Scope: 16 crystals that contain selenium. Quantities: band gap and effective hole mass. Method: r2SCAN, run in VASP 6.6.1.

```
crystal        structure  band gap (eV)  hole mass (mₑ)
GaAgHg2Se2S2        Fmm2           0.30           0.570
Cd2Pb3Te4Se           Cm           0.31           0.274
LuAlGa2Se6            R3           0.77           0.795
Cd6TeSe5              Cm           0.83           0.290
ZnCd3Te2Se2           Cm           0.95           0.223
Cd6Te4SeS           C222           1.00           0.220
MgCd4HgSe6            Cm           1.00           0.290
NaLiTaNbSe6           Cm           1.06           0.834
ZnCdSe2            P-4m2           1.29           0.255
WSe3O12              R-3           1.44           2.172
Zn6Cd6TeSe2S9       P31m           1.48           0.373
Mg3Zn2Cd4Se9          Cm           1.69           0.339
GeSe2              I-42d           2.00           0.503
ZnAlAsSe             R3m           2.00           0.283
K2SeBr3Cl3           R3m           2.25           1.897
Hf2SeN2             Immm           2.40           0.391
```

The effective hole mass ranges from 0.220 mₑ for Cd6Te4SeS to 2.172 mₑ for WSe3O12. For these crystals, the band gap is not a useful indicator of the effective hole mass. The 8 crystals that contain cadmium have a mean effective hole mass of 0.283 mₑ. The others average 0.931 mₑ. Caveat: these results do not establish that every crystal here can be made. Some exist only on paper.